We calculate the outward shift of the neighbours, maximum shift of a host atom and defect formation energy of 8 point defects in crystals that contain selenium with PET-OMat-S, using UPET, and collect the results below.

| crystal | crystal structure | defect | mean outward shift of neighbours (Å) | max. shift of a host atom (Å) | defect formation energy (eV) |
|---|---|---|---|---|---|
| MgCd5Se3S3 | Pm | S vacancy (site 3 of 3), cell of 23 atoms | -0.201 | 0.71 | 2.7 |
| Pb7TeSe5S | R3m | Se vacancy (site 2 of 5), cell of 41 atoms | 0.185 | 0.20 | 2.0 |
| Pb5SeS4 | C2/m | Pb vacancy (next to 4 S and 2 Se), cell of 29 atoms | 0.144 | 0.22 | 1.9 |
| In4AgSbSe8 | R3m | Se vacancy (next to 1 Ag and 3 In), cell of 27 atoms | 0.415 | 0.72 | 1.7 |
| PdSe2 | Pa-3 | Se-on-Pd antisite, cell of 24 atoms | 0.140 | 0.14 | 1.2 |
| ZrHfSe4 | – | Hf-on-Zr antisite, sheet, cell of 24 atoms | -0.019 | 0.02 | 0.0 |
| Cd2SeS | R-3m | S-on-Se antisite, cell of 28 atoms | -0.081 | 0.08 | -0.1 |
| Ge7Te6Se | R3 | Se-on-Te antisite (site 1 of 2), cell of 28 atoms | -0.065 | 0.13 | -0.2 |

In general, where the maximum shift of a host atom is larger, the defect formation energy is higher too. The Se vacancy in In4AgSbSe8 and the Se vacancy in Pb7TeSe5S go the other way. The Se vacancy in In4AgSbSe8 has the larger maximum shift of a host atom, 0.72 Å against 0.20 Å, and still its defect formation energy is lower, 1.7 eV against 2.0 eV. The Se vacancy in In4AgSbSe8 has the largest maximum shift of a host atom in the table, at 0.72 Å, and the Hf-on-Zr antisite in ZrHfSe4 the smallest, at 0.02 Å.

We treat the defects as neutral and take their energies for atoms exchanged with the pure elements.